# The minimum direct gap and electron affinity of films with (11-20) faces

The table below lists the calculated minimum direct gap and electron affinity of 12 films with (11-20) faces. All values were obtained with TPSS in VASP. All structures entered the calculations already relaxed, the relaxation having been done with r2SCAN.

| crystal | crystal structure | film | minimum direct gap (eV) | electron affinity (eV) |
|---|---|---|---|---|
| NaSnP(11-20) | P6_3mc | 9.8 Å | 0.355 | 3.472 |
| K2PtC2(11-20) | P-3m1 | 10.2 Å | 0.682 | 1.441 |
| TiSi3C4(11-20) | P3m1 | 7.8 Å | 0.837 | 3.760 |
| GeSn2Te2Se(11-20) | P3m1 | 8.5 Å | 0.970 | 3.921 |
| AlGa2SbAs2(11-20) | P3m1 | 10.3 Å | 1.017 | 4.190 |
| Cs2O(11-20) | R-3m | 10.3 Å | 1.036 | 1.115 |
| Al4GaSb5(11-20) | R3m | 8.7 Å | 1.212 | 4.045 |
| Ga2AsP(11-20) | R3m | 11.8 Å | 1.541 | 4.042 |
| Cd2TeSe(11-20) | P3m1 | 8.9 Å | 1.690 | 3.927 |
| LaSeF(11-20) | P6_3/mmc | 8.4 Å | 2.155 | 2.832 |
| AlBN2(11-20) | P3m1 | 4.3 Å | 2.202 | 2.817 |
| Zn3SeS2(11-20) | P3m1 | 3.9 Å | 2.967 | 3.048 |

The minimum direct gap does not appear to follow the electron affinity in any recognisable way here. The electron affinity ranges from 1.115 eV for Cs2O(11-20) to 4.190 eV for AlGa2SbAs2(11-20).